The following table gathers 11 point defects in crystals that contain lead, together with their outward shift of the neighbours and maximum shift of a host atom as calculated at the PBEsol level in Quantum ESPRESSO 7.5.

```
crystal,crystal structure,defect,mean outward shift of neighbours (Å),max. shift of a host atom (Å)
HfTiPb2O6,P4mm,"O vacancy (next to 2 Hf), cell of 29 atoms",0.17,0.474
SrTi2PbO6,Amm2,"O vacancy (site 2 of 4), cell of 29 atoms",0.12,0.238
ZrTi2Pb3O9,Cm,"O vacancy (site 5 of 6), cell of 29 atoms",0.11,0.264
Ba2TiPbO6,Fm-3m,"Ba vacancy, cell of 29 atoms",0.07,0.111
PbHCl,P6_3/mmc,"H vacancy, cell of 23 atoms",0.07,0.075
SrGe2PbO6,P4/mmm,"O vacancy (site 1 of 2), cell of 29 atoms",0.00,0.235
Mg5Pb,R32,"Mg vacancy (next to 9 Mg and 3 Pb), cell of 23 atoms",-0.03,0.057
Pb4Te2SeS,Pmm2,"Pb vacancy (site 3 of 4), cell of 31 atoms",-0.03,0.199
Pb3SeS2,P-3m1,"S-on-Se antisite, cell of 36 atoms",-0.06,0.061
SnPbSeS,Pmm2,"S vacancy, cell of 31 atoms",-0.13,0.545
SnPbTeSe,R3m,"Te vacancy, cell of 27 atoms",-0.15,0.378
```

Of all the crystals here, the O vacancy in HfTiPb2O6 has the largest outward shift of the neighbours (0.17 Å), while the Te vacancy in SnPbTeSe has the smallest (-0.15 Å). Knowing the maximum shift of a host atom of a crystal here tells you little about its outward shift of the neighbours, since the two show no clear connection. For the 4 crystals in the table that contain selenium, the outward shift of the neighbours averages -0.09 Å. The other crystals have a mean outward shift of the neighbours of 0.07 Å.